Table contents: band gap, ionisation energy and mean nearest-neighbour distance of 10 single layers, from PBEsol calculations performed with VASP.

```
crystal    band gap (eV)  ionisation energy (eV)  mean nearest-neighbour distance (Å)
As2BrClO2            2.8                   7.005                               2.0958
SiSn2S6              1.2                   6.537                               2.3851
ZrTiSnS6             0.7                   6.334                               2.4579
Zn3CoBr8             0.3                   6.051                               2.5699
BiAsN2F2             2.4                   6.039                               1.8206
In2S3                1.7                   5.895                               2.4721
AgI                  2.1                   5.562                               2.8555
CdBiSbTe4            0.6                   5.015                               2.9990
TaSeSI2              1.3                   4.963                               2.5348
Cs2Se                1.5                   2.429                               3.4707
```

In most cases the mean nearest-neighbour distance is smaller where the ionisation energy is higher. Compared with BiAsN2F2, SiSn2S6 has a higher ionisation energy (6.537 eV against 6.039 eV), while its mean nearest-neighbour distance is larger (2.3851 Å against 1.8206 Å). For Zn3CoBr8 and BiAsN2F2, ionisation energy agrees closely (6.051 eV against 6.039 eV), but mean nearest-neighbour distance does not (2.5699 Å against 1.8206 Å).